This table gives the density of states near the Fermi level, degree of spin polarisation near the Fermi level and net spin moment per atom of 11 crystals that contain cobalt. Every value was computed with PBEsol using SIESTA 5.4.2.

| crystal | structure | DOS within 0.2 eV of the Fermi level (states/eV per atom) | degree of spin polarisation (%) | net moment per atom (μB) |
|---|---|---|---|---|
| Fe2Co2Ni3Pd | Pmm2 | 0.73 | 58.27 | 1.39 |
| Co3Pt2 | P-3m1 | 0.97 | 36.98 | 1.09 |
| Co3Ni3Pd4 | Cm | 1.19 | 76.24 | 0.90 |
| Co2Ni3Cu3 | P4mm | 1.05 | 66.05 | 0.60 |
| Co2Cu4Pt | R3m | 0.77 | 57.41 | 0.51 |
| CoCu5 | P-3m1 | 0.52 | 40.45 | 0.26 |
| Al2CoAg | P4mm | 0.47 | 15.47 | 0.17 |
| TaNbCo4 | F-43m | 1.51 | 8.06 | 0.12 |
| NbCo2Ni | P4/mmm | 0.87 | 24.93 | 0.11 |
| CaCoNiP2 | I-4m2 | 0.75 | 22.33 | 0.10 |
| Co3Ni2Ru3 | Pmm2 | 1.35 | 2.78 | 0.10 |

For Fe2Co2Ni3Pd and Co2Cu4Pt, the degree of spin polarisation near the Fermi level hardly differs (58.27 % against 57.41 %), while the net spin moment per atom does (1.39 μB against 0.51 μB). Across the table, net spin moment per atom mostly increases along with degree of spin polarisation near the Fermi level, so a higher degree of spin polarisation near the Fermi level tends to mean a larger net spin moment per atom. Consider Co3Ni3Pd4 and Fe2Co2Ni3Pd. Although the degree of spin polarisation near the Fermi level of Co3Ni3Pd4 is higher (76.24 % against 58.27 %), its net spin moment per atom is smaller: 0.90 μB against 1.39 μB.